Calculated volume per atom and density for crystals of two elements

The volume per atom and density in this table come from PBE+D3(BJ)+SOC calculations in SIESTA and cover 10 crystals of two elements. I took the mean atomic mass straight from the formula, not from the calculations.

| crystal | structure | mean atomic mass (u) | volume per atom (Å³) | density (g/cm³) |
|---|---|---|---|---|
| AlN | zinc blende | 20.49 | 10.5 | 3.24 |
| GaN | zinc blende | 41.87 | 11.6 | 5.97 |
| CaF2 | fluorite | 26.02 | 13.6 | 3.18 |
| InN | zinc blende | 64.41 | 16.1 | 6.64 |
| SrF2 | fluorite | 41.87 | 16.2 | 4.29 |
| BaF2 | fluorite | 58.44 | 19.5 | 4.97 |
| BeTe | zinc blende | 68.31 | 22.1 | 5.13 |
| InAs | zinc blende | 94.87 | 29.1 | 5.41 |
| MgI2 | CdI2 type | 92.70 | 33.6 | 4.58 |
| CsI | rock salt | 129.91 | 57.0 | 3.79 |

Of all entries, CsI has the largest volume per atom, at 57.0 Å³, and AlN has the smallest, at 10.5 Å³. On the whole, volume per atom rises with mean atomic mass in this table, with some exceptions. One case against the trend: for GaN the mean atomic mass is 41.87 u and the volume per atom is 11.6 Å³, for CaF2 the mean atomic mass is 26.02 u and the volume per atom is 13.6 Å³. The higher mean atomic mass here comes with the smaller volume per atom.